The table lists the formation energy and net spin moment per atom of 9 crystals of space group P6_3/mmc, which we calculate with PBE+U in VASP 6.6.1.

| crystal | formation energy (eV/atom) | net moment per atom (μB) |
|---|---|---|
| K3FeCo2F9 | -2.700 | 0.7 |
| Cs2RbMn3F9 | -3.012 | 0.0 |
| EuNiAs | -0.807 | 2.3 |
| Cs2KNi2F9 | -2.475 | 0.4 |
| Eu10Au3Ru | -0.303 | 5.3 |
| Cs3Mn2ZnF9 | -2.928 | 0.0 |
| Mn4GaInO7 | -2.020 | 0.0 |
| CsK2Ni2F9 | -2.444 | 0.4 |
| Eu10Hg3Ru | -0.221 | 5.4 |

Eu10Hg3Ru has the highest formation energy in the table, -0.221 eV/atom, and Cs2RbMn3F9 has the lowest formation energy, -3.012 eV/atom. As a tendency, the table pairs a higher formation energy with a larger net spin moment per atom. The tendency does not hold for Mn4GaInO7 and K3FeCo2F9. Although Mn4GaInO7 has the higher formation energy of the two, -2.020 eV/atom against -2.700 eV/atom, its net spin moment per atom of 0.0 μB is smaller than the 0.7 μB of K3FeCo2F9. Averaged over the 3 crystals that contain europium, the formation energy is -0.444 eV/atom, against -2.596 eV/atom for the remaining crystals.